This table holds the formation energy and Poisson's ratio for 17 crystals of space group P-62m. None of it is measured: the numbers were computed with SevenNet-l3i5, using SevenNet 0.13.0.

| crystal | formation energy (eV/atom) | Poisson's ratio |
|---|---|---|
| ZrCuP | −0.8458 | 0.35 |
| FeRhGe | −0.3014 | 0.39 |
| Zr6In2Ni | −0.2887 | 0.38 |
| Mg4AsI5 | −0.9208 | 0.37 |
| K5AgSe3 | −0.9027 | 0.38 |
| ZrCoP | −1.0764 | 0.39 |
| ZrFeP | −1.0460 | 0.36 |
| RuRe5 | −0.0500 | 0.39 |
| Mg4AsCl5 | −1.5041 | 0.35 |
| Ti3Co3Si2Ge | −0.7518 | 0.31 |
| Mg6Si2B | 0.0663 | 0.31 |
| Mg4AsBr5 | −1.2605 | 0.37 |
| Ta6Si2B | −0.5792 | 0.31 |
| Ta5VN6 | −1.1855 | 0.33 |
| Rb2KTi3P3Br6 | −1.1611 | 0.38 |
| ZrZnP | −0.6544 | 0.41 |
| Zr6NiGe2 | −0.6142 | 0.37 |

No crystal in the table has a formation energy above that of Mg6Si2B (0.0663 eV/atom) or below that of Mg4AsCl5 (−1.5041 eV/atom). In this table, the Poisson's ratio and the formation energy show no clear relation to each other. Each step down the group in Mg4AsCl5 −1.5041 eV/atom, Mg4AsBr5 −1.2605 eV/atom, Mg4AsI5 −0.9208 eV/atom brings a higher value of the formation energy. If we take only the 3 crystals that contain arsenic, the formation energy averages −1.2285 eV/atom. Over the remaining crystals it averages −0.6708 eV/atom.